## Calculated mean nearest-neighbour distance and elastic constant C12: crystals with the Heusler structure that contain molybdenum

The table below collects the mean nearest-neighbour distance and elastic constant C12 for 11 crystals with the Heusler structure that contain molybdenum, computed with PET-OMAD-S in UPET.

| crystal | mean nearest-neighbour distance (Å) | C12 (GPa) |
|---|---|---|
| Ta2ZnMo | 2.75 | 196.2 |
| TaWMo2 | 2.74 | 172.6 |
| TaNbMo2 | 2.77 | 152.8 |
| RuWMo2 | 2.69 | 245.3 |
| AlRu2Mo | 2.62 | 217.0 |
| LiTa2Mo | 2.73 | 142.4 |
| NbWMo2 | 2.74 | 162.4 |
| TiTaMo2 | 2.74 | 149.6 |
| TiNbMo2 | 2.74 | 139.1 |
| Al2NiMo | 2.59 | 138.9 |
| Ta2CdMo | 2.82 | 199.6 |

If we look down the mean nearest-neighbour distance column, Ta2CdMo has the largest mean nearest-neighbour distance, 2.82 Å, while Al2NiMo has the smallest mean nearest-neighbour distance, 2.59 Å. There is no obvious connection in this table between the mean nearest-neighbour distance of a crystal and its elastic constant C12.